With LDA (VWN) in FLEUR, the minimum direct gaps were calculated for 6 crystals with the cubic perovskite structure that contain oxygen, and the table collects the results. Structural relaxation had been carried out separately, with HSE06. Unlike the other columns, the mean atomic mass is fixed by the formula alone.

```
crystal  mean atomic mass (u)  minimum direct gap (eV)
SrSnO3                   50.9                     2.13
TaAgO3                   67.4                     2.14
KTaO3                    53.6                     2.69
NaTaO3                   50.4                     2.96
LiTaO3                   47.2                     3.04
CaSiO3                   23.2                     4.98
```

Where the mean atomic mass is higher, the minimum direct gap is mostly smaller. The tendency does not hold for TaAgO3 and SrSnO3: the mean atomic mass of TaAgO3 is higher (67.4 u against 50.9 u), but its minimum direct gap, 2.14 eV, is larger than that of SrSnO3, 2.13 eV. The minimum direct gap of CaSiO3, 4.98 eV, is the largest in the table, and that of SrSnO3, 2.13 eV, is the smallest.